### Net spin moment per atom and band gap on the k-point mesh for a set of crystals that contain iron

The following table gathers 8 crystals that contain iron, together with their net spin moment per atom and band gap on the k-point mesh as calculated at the PBE+U level in VASP 6.6.1. Gaps under 0.1 eV are given as zero.

\begin{tabular}{lrr}
\hline
crystal & net moment per atom (μB) & gap on the k-point mesh (eV) \\
\hline
CaTlFeF6 (P-31c) & 0.6 & 2.8 \\
Mn2FeSbO6 (P2\_1/c) & 0.5 & 1.4 \\
Ga2FeO4 (Imma) & 0.0 & 0.8 \\
FeCuGe2O6 (C222) & 0.5 & 0.5 \\
Na6FeO4 (P6\_3mc) & 0.0 & 0.1 \\
GdFe11W (Imm2) & 1.1 & 0.0 \\
Mn6FeSbO12 (Cm) & 1.4 & 0.0 \\
GdFe2Ni6Si3 (C2/c) & 0.2 & 0.0 \\
\hline
\end{tabular}

For this set of crystals, the net spin moment per atom neither rises nor falls in any recognisable way with the band gap on the k-point mesh.

The calculations cannot tell us whether each of these crystals can be made, and a few of them exist only on paper.